Computed minimum direct gap, ionisation energy, surface energy and electron affinity across films with (010) faces

For 8 films with (010) faces we calculated the minimum direct gap, ionisation energy, surface energy and electron affinity with PBE in the unnamed plane-wave code, and the results are in the table below.

| crystal | crystal structure | film | minimum direct gap (eV) | ionisation energy (eV) | surface energy (J/m²) | electron affinity (eV) |
|---|---|---|---|---|---|---|
| Ba3P4(010) | Fdd2 | 4.6 Å | 1.121 | 2.756 | 0.4 | 1.8 |
| TaNO(010) | P2_1/c | 10.1 Å | 0.661 | 3.245 | 3.0 | 2.6 |
| Sc3AlN4(010) | C2/m | 4.7 Å | 0.463 | 3.624 | 2.8 | 3.2 |
| Ga3As2P(010) | Imm2 | 18.0 Å | 0.962 | 4.965 | 0.6 | 4.0 |
| Al2Ga2AsN3(010) | Cm | 6.8 Å | 1.332 | 5.154 | 0.5 | 3.8 |
| TaNbO5(010) | P2_1/m | 3.9 Å | 2.874 | 6.773 | 0.5 | 4.0 |
| ZrO2(010) | Pca2_1 | 15.3 Å | 3.375 | 6.999 | 1.6 | 3.7 |
| SiO2(010) | Pna2_1 | 10.7 Å | 3.735 | 8.051 | 1.9 | 4.3 |

Of all crystals in the table, SiO2(010) has the largest electron affinity (4.3 eV) and Ba3P4(010) the smallest electron affinity (1.8 eV). There is a rough trend that the ionisation energy is higher where the electron affinity is larger. The trend breaks for Ga3As2P(010) and ZrO2(010). Ga3As2P(010) has an electron affinity of 4.0 eV and ZrO2(010) one of 3.7 eV, yet the ionisation energy is 4.965 eV for Ga3As2P(010) and 6.999 eV for ZrO2(010), so lower for Ga3As2P(010).